Here are 15 crystals that contain zirconium with their band gap and effective electron mass. These values come from LDA calculations run in CP2K.

```
crystal         structure  band gap (eV)  electron mass (mₑ)
ZrSnPb2O6             R3m          2.912                0.34
ZrGeO4              I-4m2          3.283                0.59
ZrCoSb       half-Heusler          1.088                1.73
ZrCoAs       half-Heusler          1.246                2.33
ZrSi2GeN4O2            P1          3.294                1.41
ZrSnO3               P4mm          1.247                0.32
Zr2SiGeO8             I-4          4.080                1.67
ZrO2             P4_2/nmc          3.954                0.73
ZrTi3O8             P-4m2          2.000                0.59
ZrTi2GeO8              P2          2.671                0.91
ZrSi3Ge2N8             Pm          2.485                0.85
ZrTiO4               Pmmn          2.200                0.84
ZrCoBi       half-Heusler          1.029                1.69
ZrO2             I4_1/amd          3.880                0.57
ZrSnSe4               I-4          0.813                0.68
```

If you sort by effective electron mass, ZrCoAs comes out on top with 2.33 mₑ and ZrSnO3 at the bottom with 0.32 mₑ. If you compare the effective electron mass column with the band gap column, there is no clear pattern between them in this set. The series ZrCoAs 2.33 mₑ, ZrCoSb 1.73 mₑ, ZrCoBi 1.69 mₑ swaps a single element for the next one down its group, and the effective electron mass decreases every time.

Expect the LDA band gaps to be somewhat smaller than measured ones.